Calculations with HSE06 in the unnamed code gave the change in volume per atom and gap between filled and empty levels of 15 point defects in crystals that contain oxygen, which are collected in the table below.

| crystal | crystal structure | defect | change in volume (%) | gap between filled and empty levels (eV) |
|---|---|---|---|---|
| Sr2GeO4 | Ama2 | Ba-doped, cell of 28 atoms | 1.882 | 5.034 |
| Ba3SnO | Pm-3m | Ge-doped, cell of 35 atoms | -0.693 | 0.000 |
| ZrO2 | P2_1/c | 12.5% Lu | 1.635 | 0.000 |
| SiO2 | C2/c | 4.17% Br | 6.408 | 2.612 |
| Bi2SeO2 | I4/mmm | Pd-doped, cell of 25 atoms | 4.539 | 0.000 |
| Ba2SnO4 | I4/mmm | Bi-doped, cell of 35 atoms | 2.489 | 0.958 |
| CaSnO3 | R-3 | Ga-doped, cell of 40 atoms | -0.864 | 0.565 |
| Sr2ZnCu2S2O2 | I4/mmm | 10% Cl | 3.678 | 0.000 |
| BaTiO3 | R3m | 11.1% Si | 1.519 | 4.097 |
| Ba2LaRuO6 | P-1 | S-doped, cell of 40 atoms | 2.309 | 2.004 |
| MgAl2O4 | spinel | S-doped, cell of 56 atoms | 2.243 | 5.938 |
| In2Si2O7 | Fd-3m | Sb-doped, cell of 44 atoms | 4.214 | 0.000 |
| GeO2 | P3_121 | Te-doped, cell of 27 atoms | 4.630 | 4.561 |
| BaWO4 | I4_1/a | P-doped, cell of 24 atoms | 5.713 | 1.433 |
| BiFeO3 | R3c | In-doped, cell of 40 atoms | 2.305 | 3.498 |

For the 3 crystals in the table that contain tin, the gap between filled and empty levels averaged 0.508 eV. The remaining crystals averaged 2.431 eV. Knowing the gap between filled and empty levels of a crystal in this table gave little indication of its change in volume per atom.